### Crystals that contain silicon: minimum direct gaps

Listed here are 10 crystals that contain silicon with their minimum direct gaps. The values come from calculations with LDA, run in FLEUR. Structural relaxation preceded these calculations and was done with r2SCAN. The column of mean atomic masses is taken from the formulas and not from the calculations. Calculations of this kind do not show whether all of these crystals can be made, and some exist only on paper.

```
crystal           mean atomic mass (u)  minimum direct gap (eV)
SiO2 (rutile)                     20.0                      5.5
HfTi2SiC4 (P3m1)                  43.8                      0.9
Si5Sn (I-4m2)                     43.2                      0.2
ZrSi2GeO8 (C2/m)                  29.0                      2.9
CaSiF6 (Fm-3m)                    22.8                      7.2
SiO2 (Pa-3)                       20.0                      4.5
SiGe (P-6m2)                      50.4                      0.4
SiC (wurtzite)                    20.0                      3.9
Si3GeO8 (C2/m)                    23.7                      3.9
TiSi2GeO8 (Pm)                    25.4                      1.3
```

In most cases, a crystal whose mean atomic mass is higher has a smaller minimum direct gap. CaSiF6 runs against this tendency: its mean atomic mass of 22.8 u is higher than that of SiO2 (Pa-3) (20.0 u), yet its minimum direct gap, 7.2 eV, is larger than the 4.5 eV of SiO2 (Pa-3).